Calculated lattice parameter a and density for crystals of space group P6_3/mmc that contain carbon

For 14 crystals of space group P6_3/mmc that contain carbon, the table gives the lattice parameter a and density as calculated with revTPSS in VASP. The column of mean atomic mass needs no calculation. We read it off the formula.

```
crystal  mean atomic mass (u)  a (Å)  density (g/cm³)
Ta2GaC                    111   3.09           13.147
HfC                        95   3.82           10.818
GaMo2C                     68   3.03            8.697
Nb2GaC                     67   3.14            7.726
Mo2AlC                     58   3.00            7.302
Nb2AlC                     56   3.10            6.471
Zr2AlC                     55   3.30            5.345
Nb4AlC3                    54   3.13            7.022
ZrC                        52   3.88            5.602
Cr2AlC                     36   2.82            5.476
V2AlC                      35   2.88            4.973
Ti2CS                      35   3.19            4.692
TiC                        30   3.61            4.124
C                          12   2.50            3.523
```

Here the mean atomic mass gives no clear guide to the lattice parameter a. In the series TiC 3.61 Å, ZrC 3.88 Å, HfC 3.82 Å, one element moves down a group, but the lattice parameter a neither rises nor falls all the way.